Here we consider 10 crystals that contain phosphorus and report their formation energy, density and mean nearest-neighbour distance, which were calculated at the PET-OMat-S level with UPET. The mean atomic mass is not a result of the calculations but follows directly from the chemical formula.

| crystal | structure | formation energy (eV/atom) | density (g/cm³) | mean nearest-neighbour distance (Å) | mean atomic mass (u) |
|---|---|---|---|---|---|
| Ga3SbPN | Imm2 | −0.054 | 5.2 | 2.272 | 62.65 |
| BaLa3P3S | P-6m2 | −1.428 | 4.2 | 2.951 | 84.88 |
| Zn2HgAsP | P4mm | 0.085 | 6.5 | 2.552 | 87.45 |
| Al5SbAs2P2 | Imm2 | −0.439 | 3.3 | 2.466 | 46.85 |
| Au3PTe4 | I-42m | 0.026 | 7.7 | 2.664 | 141.54 |
| AlIn2AsP2 | Imm2 | −0.342 | 4.3 | 2.463 | 65.58 |
| Al4PN3 | Amm2 | −0.955 | 2.9 | 1.975 | 22.62 |
| CoNiP2 | Pmma | −0.460 | 6.1 | 2.295 | 44.89 |
| Ta2Nb2WP5 | R-3m | −0.327 | 9.1 | 2.492 | 88.64 |
| AlInAsP | Cc | −0.391 | 4.2 | 2.461 | 61.92 |

- Crystals with a higher density tend to have a higher formation energy as well.
- Among the departures from this tendency is CoNiP2. Its density of 6.1 g/cm³ exceeds the 4.3 g/cm³ of AlIn2AsP2, whereas its formation energy (−0.460 eV/atom) is lower than the −0.342 eV/atom found for AlIn2AsP2.
- Of all entries, Zn2HgAsP shows the highest formation energy and BaLa3P3S the lowest.